# Calculated substitution energy, distance to the site's neighbours and change in volume per atom for point defects in crystals that contain iridium

Scope: 9 point defects in crystals that contain iridium. Quantities: substitution energy, distance to the site's neighbours and change in volume per atom. All were calculated with SevenNet-l3i5 in SevenNet 0.13.0.

```
crystal    crystal structure                      defect  substitution energy (eV)  mean distance to neighbours (Å)  change in volume (%)
TiIrO4                  Pmmm   P-doped, cell of 24 atoms                      5.06                           2.1965                 4.593
PtIrO4                  Cmmm   N-doped, cell of 24 atoms                      2.52                           2.0061                 0.090
Al2CuIr               P6_3mc  Au-doped, cell of 32 atoms                      0.96                           2.7214                 1.050
Al2Ir                 P4/mmm  Ni-doped, cell of 24 atoms                      0.64                           2.5618                -1.541
IrMo3                  Pm-3n  Ni-doped, cell of 32 atoms                      0.48                           2.7474                -0.821
AlIr               CsCl type  Ni-doped, cell of 32 atoms                      0.47                           2.5764                -0.517
VIr3              Cu3Au type  Ru-doped, cell of 32 atoms                      0.32                           2.7077                -0.077
SrCaIr3O8                R3m   F-doped, cell of 26 atoms                     -0.76                           2.1872                 0.660
Ba2IrO4               I4/mmm   F-doped, cell of 35 atoms                     -1.55                           2.3308                 0.666
```

P-doped TiIrO4 has the highest substitution energy in the table, at 5.06 eV. F-doped Ba2IrO4 has the lowest, at -1.55 eV. Knowing the change in volume per atom of a crystal in this table does not help predict its substitution energy. All defects are neutral. Energies refer to exchange of atoms with the pure elements.